### Mean nearest-neighbour distance and density of crystals of space group P4/mmm that contain oxygen

For 12 crystals of space group P4/mmm that contain oxygen, we collect here the mean nearest-neighbour distance and density as obtained from vdW-DF-C09 calculations carried out in SIESTA. The mean atomic mass is not a result of the calculations but follows directly from the chemical formula.

| crystal | mean nearest-neighbour distance (Å) | density (g/cm³) | mean atomic mass (u) |
|---|---|---|---|
| SrHfSnPbO6 | 2.22 | 8.2 | 68.8 |
| SrHf2SnO6 | 2.22 | 7.9 | 65.9 |
| Ba2SnPbO6 | 2.27 | 7.5 | 69.7 |
| Sr2HfPbO6 | 2.24 | 7.5 | 65.7 |
| Ba2HfTiO6 | 2.17 | 7.3 | 59.7 |
| SrTiSnPbO6 | 2.15 | 7.2 | 55.7 |
| SrZrSnPbO6 | 2.22 | 7.1 | 60.1 |
| Sr2HfSnO6 | 2.21 | 6.9 | 56.8 |
| BaZrAl2O6 | 2.01 | 6.0 | 37.9 |
| SrZr2SnO6 | 2.24 | 5.7 | 48.5 |
| WS2O | 2.12 | 5.3 | 66.0 |
| MgZnO2 | 2.13 | 5.2 | 30.4 |

- At one end of the range stands SrHfSnPbO6, with a density of 8.2 g/cm³, and at the other MgZnO2, with 5.2 g/cm³.
- On the whole, the density is higher where the mean atomic mass is higher, although the trend is not strict.
- Not every pair follows this pattern. Although WS2O has a higher mean atomic mass than SrTiSnPbO6, 66.0 u versus 55.7 u, its density of 5.3 g/cm³ is lower than that of SrTiSnPbO6, which is 7.2 g/cm³.
- Although the atoms of WS2O are heavier, it is the less dense of the two because they take up more room, with a volume per atom of 20.7 Å³ against 12.9 Å³ for SrTiSnPbO6. Since density is the mean atomic mass divided by the volume per atom, this larger volume accounts for the result.